## Values of maximum zone-centre phonon frequency without LO shift, minimum optical phonon frequency and density of states near the Fermi level calculated for crystals of three elements

Listed below are the maximum zone-centre phonon frequency without LO shift, minimum optical phonon frequency and density of states near the Fermi level of 8 crystals of three elements, as calculated with PBE using Quantum ESPRESSO 7.5.

| crystal | structure | max. phonon at Γ, no LO shift (cm⁻¹) | min. optical phonon at Γ (cm⁻¹) | DOS within 0.2 eV of the Fermi level (states/eV per atom) |
|---|---|---|---|---|
| TaHgO3 | cubic perovskite | 454.54 | -104 | 0.3 |
| In2AsN | P-4m2 | 387.95 | 68 | 0.2 |
| Hf2CdAg | P4mm | 155.58 | 81 | 0.4 |
| TiNbN2 | P3m1 | 567.61 | 136 | 0.7 |
| Zr2CN | P-3m1 | 667.26 | 178 | 0.3 |
| Ti3NbN4 | Pm-3m | 553.46 | 190 | 0.4 |
| Ti2CN | P-3m1 | 722.36 | 234 | 0.4 |
| NiMoSi | half-Heusler | 284.97 | 235 | 0.9 |

In general, a higher density of states near the Fermi level is accompanied by a higher minimum optical phonon frequency. An exception to this trend is Hf2CdAg: its density of states near the Fermi level is higher than that of Zr2CN (0.4 states/eV per atom vs 0.3 states/eV per atom), yet its minimum optical phonon frequency is lower (81 cm⁻¹ vs 178 cm⁻¹). TiNbN2 and Ti3NbN4 constitute a further exception. The density of states near the Fermi level of TiNbN2 (0.7 states/eV per atom) is higher than that of Ti3NbN4 (0.4 states/eV per atom), but its minimum optical phonon frequency (136 cm⁻¹) is lower than that of Ti3NbN4 (190 cm⁻¹). The phonon frequencies are tabulated with imaginary modes given as negative numbers. If one of these occurs, the structure is not stable in this form.